Table of elastic constant C13 and transverse speed of sound, crystals that contain phosphorus

Calculated values (GFN1-xTB, tblite) of the elastic constant C13 and transverse speed of sound are tabulated for 8 crystals that contain phosphorus.

```
crystal            C13 (GPa)  transverse speed of sound (km/s)
AlIn6As2P5 (R3m)          43                              2.13
Al4Ga2As5P (P3m1)         33                              2.75
AlGa2In2P5 (R3m)          42                              2.89
Al3GaIn2P6 (P3m1)         40                              3.06
Al2AsP (R3m)              38                              3.26
Al3Ga2AsP4 (R3m)          35                              3.40
Al4AsP3 (R3m)             37                              3.65
AlB5As2P4 (P3m1)          57                              4.92
```

The transverse speed of sound ranges from 2.13 km/s for AlIn6As2P5 to 4.92 km/s for AlB5As2P4. The elastic constant C13 does not follow the transverse speed of sound in any clear way here. Split by whether they contain indium, the crystals give mean transverse speeds of sound of 2.69 km/s (3 crystals) and 3.60 km/s (the rest).

Calculations of this kind do not show whether all of these crystals can be made. Some of them exist only on paper.